Using VASP, r2SCAN calculations were carried out for 10 tin-doped crystals that contain oxygen. The table holds their calculated maximum gap near the Fermi level, maximum atomic spin moment and substitution energy.

\begin{tabular}{lrrrrr}
\hline
crystal & crystal structure & defect & max. gap near the Fermi level (eV) & max. spin moment of an atom (μB) & substitution energy (eV) \\
\hline
K2BaMgP2O8 & P-3m1 & Sn-doped, cell of 42 atoms & 3.57 & 0.55 & 7.7 \\
VMnCuO4 & Cmcm & Sn-doped, cell of 28 atoms & 0.96 & 4.42 & 4.5 \\
Sc2AlGaO6 & R3 & Sn-doped, cell of 40 atoms & 3.44 & 0.34 & 3.0 \\
LuAl2BiO6 & R3 & Sn-doped, cell of 40 atoms & 1.38 & 0.37 & 0.4 \\
YTaO4 & P2/c & Sn-doped, cell of 24 atoms & 4.48 & 0.25 & 7.2 \\
Na3BiO4 & P2/c & Sn-doped, cell of 32 atoms & 1.92 & 0.41 & -0.9 \\
Ba3Nb2O8 & R-3m & Sn-doped, cell of 26 atoms & 4.16 & 0.25 & 7.7 \\
ScAlO3 & R3c & Sn-doped, cell of 40 atoms & 3.61 & 0.26 & 7.1 \\
Nb2O5 & Pbam & Sn-doped, cell of 28 atoms & 2.28 & 0.60 & 6.5 \\
LiIO3 & P6\_3 & Sn-doped, cell of 30 atoms & 2.92 & 0.18 & -0.2 \\
\hline
\end{tabular}

The substitution energy mostly rose with the maximum gap near the Fermi level across the table. Sn-doped LiIO3 and Sn-doped VMnCuO4 went against this tendency. Sn-doped LiIO3 had the larger maximum gap near the Fermi level (2.92 eV against 0.96 eV), yet its substitution energy (-0.2 eV) was lower than that of Sn-doped VMnCuO4 (4.5 eV). The largest maximum gap near the Fermi level in the table belonged to Sn-doped YTaO4 (4.48 eV), the smallest to Sn-doped VMnCuO4 (0.96 eV).

The defects were neutral, and their energies refer to atoms exchanged with the pure elements.